# Distance to the site's neighbours and change in volume per atom of point defects in crystals that contain indium

What the table holds is the distance to the site's neighbours and change in volume per atom of 12 point defects in crystals that contain indium, and every value comes from an SG4 calculation run in VASP 6.6.1.

| crystal | crystal structure | defect | mean distance to neighbours (Å) | change in volume (%) |
|---|---|---|---|---|
| InN | wurtzite | Bi-doped, cell of 36 atoms | 2.296 | 1.51 |
| InCuSe2 | I-42d | 10% W | 2.396 | 1.89 |
| In2Ni3Se2 | R-3m | Te-doped, cell of 28 atoms | 2.428 | 1.34 |
| In3CuP2Te2 | P-4m2 | Si-doped, cell of 32 atoms | 2.540 | 0.20 |
| Al6InSb7 | R3m | Ga-doped, cell of 56 atoms | 2.632 | −0.70 |
| In2CuAgTe2Se2 | C2 | Sb-doped, cell of 32 atoms | 2.685 | −0.27 |
| InPt7 | Fm-3m | Ga-doped, cell of 64 atoms | 2.752 | −0.45 |
| InP | rock salt | S-doped, cell of 32 atoms | 2.752 | 0.19 |
| InSb | wurtzite | 12.5% Cd | 2.772 | −1.00 |
| In3Ni2 | P-3m1 | Pt-doped, cell of 30 atoms | 2.801 | 1.23 |
| GaInCuAgSe4 | I-4 | Pb-doped, cell of 32 atoms | 2.889 | 4.93 |
| In2Pt | antifluorite | 25% Sn | 2.951 | 6.54 |

Of all the crystals here, In2Pt with 25% Sn gives the largest change in volume per atom, 6.54 %, and InSb with 12.5% Cd the smallest change in volume per atom, −1.00 %. There is no obvious connection in this table between the distance to the site's neighbours of a crystal and its change in volume per atom.